# Worked example: shear modulus, bulk modulus and density of crystals that contain arsenic

Here we look at 15 crystals that contain arsenic. Their shear modulus, bulk modulus and density were calculated with PBEsol, using GPAW, and are collected in the table.

| crystal | structure | shear modulus (GPa) | bulk modulus (GPa) | density (g/cm³) |
|---|---|---|---|---|
| CdSiAs2 | I-42d | 32.7 | 68 | 5.087 |
| AlGaInAs3 | Imm2 | 35.0 | 66 | 4.912 |
| Al3SbAs2 | I-4m2 | 35.0 | 65 | 3.918 |
| Ca4As2O | I4/mmm | 43.6 | 61 | 3.482 |
| Al3AsP2 | Imm2 | 43.4 | 82 | 2.830 |
| Al6Sb3As2P | Cm | 33.8 | 62 | 3.846 |
| Al6Sb3AsP2 | Cm | 34.6 | 64 | 3.675 |
| Al2GaAs3 | Imm2 | 40.0 | 72 | 4.194 |
| K4AgAuAs2 | C2/m | 11.8 | 24 | 4.413 |
| K2CuAsCl6 | Fm-3m | 15.0 | 40 | 2.986 |
| GaIn2SbAs2 | I-4m2 | 26.3 | 55 | 5.597 |
| YAs | rock salt | 54.3 | 83 | 5.736 |
| GaAlAs2 | Cm | 39.3 | 72 | 4.452 |
| AlInAsP | Pm | 35.2 | 70 | 4.284 |
| Al4As3P | I-42m | 40.8 | 76 | 3.382 |

If we order the crystals by bulk modulus, the shear modulus mostly increases along the list as well. Not every pair follows this. Although CdSiAs2 has a higher bulk modulus than Ca4As2O (68 GPa against 61 GPa), its shear modulus is lower (32.7 GPa against 43.6 GPa). In this set, no crystal has a shear modulus above that of YAs (54.3 GPa), and none has one below that of K4AgAuAs2 (11.8 GPa).